Crystals that contain carbon compared by minimum direct gaps

Calculations with r2SCAN, run in VASP, provide the minimum direct gaps of the 11 crystals that contain carbon in the table below. The crystal structures come from an earlier relaxation with PBE. The calculations do not produce the mean atomic mass. It follows from the formula.

```
crystal          mean atomic mass (u)  minimum direct gap (eV)
SrCO3 (Pnma)                       30                    5.044
SnCO4 (I-4)                        32                    3.691
Si3CO8 (C2/m)                      19                    3.648
LiAgCO3 (Pm)                       29                    2.913
CdHgC2O6 (R-3)                     43                    2.682
Li3LaSeC (P3m1)                    42                    2.030
Sc2CS (P3m1)                       33                    1.575
SiPbC2 (R3m)                       65                    0.853
Y3C2I (P-3m1)                      70                    0.638
TaBC2 (R3m)                        54                    0.504
Sn2CN4 (Pm)                        44                    0.325
```

The minimum direct gap and the mean atomic mass tend to move in opposite directions: a larger minimum direct gap usually comes with a lower mean atomic mass. Compare SrCO3 with Si3CO8: the minimum direct gap is 5.044 eV for SrCO3 and 3.648 eV for Si3CO8, while the mean atomic mass is 30 u and 19 u. So the crystal with the larger minimum direct gap here has the higher mean atomic mass. Of all entries, SrCO3 has the largest minimum direct gap, at 5.044 eV, and Sn2CN4 the smallest minimum direct gap, at 0.325 eV. The mean minimum direct gap is 3.596 eV among the 5 crystals that contain oxygen, compared with 0.987 eV among the others.